Computed change in volume per atom and maximum atomic spin moment for a set of nickel-doped crystals

Listed below are 14 nickel-doped crystals together with their change in volume per atom and maximum atomic spin moment, as calculated with PBE in VASP 6.6.1.

| crystal | crystal structure | defect | change in volume (%) | max. spin moment of an atom (μB) |
|---|---|---|---|---|
| Al2CoRh | P4/mmm | Ni-doped, cell of 32 atoms | −0.64 | 0.279 |
| FeCo | CsCl type | Ni-doped, cell of 32 atoms | 0.04 | 2.787 |
| FeCo2Ge | Heusler | Ni-doped, cell of 32 atoms | −0.07 | 2.869 |
| LaFe2BiO6 | R3 | Ni-doped, cell of 30 atoms | −1.39 | 3.688 |
| MgZn2O3 | Cm | Ni-doped, cell of 36 atoms | −0.22 | 1.568 |
| MgZnO2 | Pmn2_1 | Ni-doped, cell of 32 atoms | −0.28 | 1.563 |
| CaMn2O4 | Fddd | Ni-doped, cell of 28 atoms | −2.04 | 3.504 |
| BaTiAl2O6 | R-3 | Ni-doped, cell of 40 atoms | 0.18 | 0.734 |
| Li2HfWO6 | R3 | Ni-doped, cell of 40 atoms | 0.53 | 1.332 |
| Zn5CdO6 | Pmm2 | Ni-doped, cell of 24 atoms | −0.51 | 1.564 |
| MgZn3O4 | P-4m2 | Ni-doped, cell of 32 atoms | −0.27 | 1.544 |
| Zr2HfCrN4 | R3m | Ni-doped, cell of 32 atoms | 1.44 | 2.264 |
| NaCuSe | Cmme | Ni-doped, +0.8% biaxial strain in the (110) plane, cell of 24 atoms | −0.39 | 0.672 |
| Rh2S3 | R-3c | Ni-doped, cell of 30 atoms | −0.57 | 0.514 |

Knowing the change in volume per atom of a crystal here tells us little about its maximum atomic spin moment, since the two do not appear to be related in any clear way. In this set, no crystal exceeds Ni-doped LaFe2BiO6 in maximum atomic spin moment (3.688 μB), and none falls below Ni-doped Al2CoRh (0.279 μB).